## Calculated volume per atom, longitudinal speed of sound and elastic constant C13 of crystals of space group P4mm

The following table contains calculated volume per atom, longitudinal speed of sound and elastic constant C13 for 9 crystals of space group P4mm. All calculations used PET-MAD-S 1.6 and were run in UPET 0.3.1.

| crystal | volume per atom (Å³) | longitudinal speed of sound (km/s) | C13 (GPa) |
|---|---|---|---|
| TiTaAlRu | 15.7 | 4.934 | 123.48 |
| La2Pd3IrSi4 | 18.2 | 4.579 | 98.75 |
| TiAlRhRu | 14.0 | 6.222 | 86.95 |
| ZrHfN2 | 11.9 | 6.171 | 80.71 |
| TiMoGe2 | 15.5 | 5.791 | 79.13 |
| K2Mg2SbP | 28.2 | 4.460 | 14.96 |
| Rb2Mg2SbP | 30.2 | 3.794 | 13.26 |
| Cs2Mg2SbP | 32.4 | 3.255 | 12.81 |
| Na2Mg2SbP | 24.2 | 3.892 | 8.50 |

Crystals with a larger volume per atom generally have a lower longitudinal speed of sound, although the trend is not without exceptions. A comparison of TiAlRhRu and ZrHfN2 runs against this tendency. TiAlRhRu has the larger volume per atom of the two (14.0 Å³ against 11.9 Å³), while its longitudinal speed of sound (6.222 km/s) is higher than that of ZrHfN2 (6.171 km/s). Replacing one element by the one below it in the same group does not shift the longitudinal speed of sound in a single direction: Na2Mg2SbP 3.892 km/s, K2Mg2SbP 4.460 km/s, Rb2Mg2SbP 3.794 km/s, Cs2Mg2SbP 3.255 km/s.